Mean nearest-neighbour distance and reflectance at 589 nm in crystals of four elements

GPAW 26.7.0 calculations with PBEsol provided the mean nearest-neighbour distance and reflectance at 589 nm of the 10 crystals of four elements in the table.

| crystal | structure | mean nearest-neighbour distance (Å) | reflectance at 589 nm (%) |
|---|---|---|---|
| HfSnPb2O6 | P4/mmm | 2.205 | 21.89 |
| Sr2SiGeO6 | P4/mmm | 1.997 | 14.11 |
| Ga2TeSeS | Cc | 2.414 | 30.52 |
| GaInCu2S4 | I-42m | 2.310 | 27.12 |
| BaSrAs2O6 | Cm | 1.955 | 27.22 |
| CdCu2SiTe4 | Ama2 | 2.581 | 35.49 |
| Lu2YAlN | P4/mmm | 2.498 | 56.87 |
| Li4AlGaRh2 | P-4m2 | 2.565 | 68.37 |
| ZnCu2GeSe4 | I-42m | 2.391 | 27.63 |
| Ba3AsPS8 | P3m1 | 2.334 | 22.27 |

The reflectance at 589 nm ranges from 14.11 % for Sr2SiGeO6 to 68.37 % for Li4AlGaRh2. Crystals with a higher reflectance at 589 nm generally have a larger mean nearest-neighbour distance as well.

BaSrAs2O6 departs from this tendency: its reflectance at 589 nm is higher than that of HfSnPb2O6 (27.22 % against 21.89 %), yet its mean nearest-neighbour distance is smaller (1.955 Å against 2.205 Å). The 3 crystals in the table that contain oxygen differ in mean reflectance at 589 nm from the others: 21.07 % compared with 38.32 %.

Whether each of these crystals can be prepared is not determined by such calculations. Some are known only as theoretical structures.